The mean nearest-neighbour distance and density of states near the Fermi level given below for 7 crystals that contain selenium were obtained from revPBE calculations performed with GPAW.

| crystal | mean nearest-neighbour distance (Å) | DOS within 0.2 eV of the Fermi level (states/eV per atom) |
|---|---|---|
| CoAuSe2 (R3m) | 2.335 | 0.9 |
| FeAuSe2 (R3m) | 2.454 | 1.0 |
| CoSe (NiAs type) | 2.473 | 1.0 |
| TiSe (NiAs type) | 2.622 | 0.7 |
| ZrSe (NiAs type) | 2.768 | 0.4 |
| MgSnSe2 (P4/mmm) | 2.932 | 0.1 |
| Cd2TeSe (R-3m) | 2.957 | 0.3 |

As a rule, though not in every case, the mean nearest-neighbour distance is smaller for crystals whose density of states near the Fermi level is higher. A comparison of CoSe and CoAuSe2 runs against this tendency. CoSe has the higher density of states near the Fermi level of the two (1.0 states/eV per atom against 0.9 states/eV per atom), while its mean nearest-neighbour distance (2.473 Å) is larger than that of CoAuSe2 (2.335 Å).